**Results for films that contain iron: work function and maximum atomic spin moment**

We calculated work function and maximum atomic spin moment for 13 films that contain iron. All values come from LDA calculations carried out in GPAW. Structural relaxation was carried out in advance with PBEsol, and the values were calculated for those structures.

| crystal | crystal structure | film | work function (eV) | max. spin moment of an atom (μB) |
|---|---|---|---|---|
| BaFe2AsP(100) | I4mm | 3.8 Å | 4.5 | 1.9 |
| Fe2CoPd(110) | P4/mmm | 3.8 Å | 4.9 | 2.8 |
| LiFe6Ge4(0001) | R-3m | 12.8 Å | 5.0 | 1.9 |
| FeCoPt(0001) | – | 12 Å, Pt at the surface | 5.4 | 2.5 |
| RbFe2As2(101) | I4/mmm | 10.7 Å | 4.2 | 2.0 |
| FeSe(10-10) | NiAs type | 12.9 Å | 4.9 | 2.0 |
| FeTe(11-20) | NiAs type | 8.0 Å | 4.8 | 1.4 |
| FePt(110) | P4/mmm | 5.7 Å | 5.4 | 3.0 |
| TiMnFe2Sb2(110) | – | 8 Å, Mn at the surface | 4.6 | 2.8 |
| FeCo(001) | – | 8 Å, Fe at the surface | 5.2 | 2.5 |
| Fe3Co(010) | Cmmm | 5.9 Å | 4.4 | 2.5 |
| FeCoMoB4(001) | – | 12 Å, Fe at the surface | 5.1 | 1.2 |
| FeCo2(0001) | – | 12 Å, Co at the surface | 5.4 | 2.0 |

No clear connection between work function and maximum atomic spin moment can be seen among these crystals.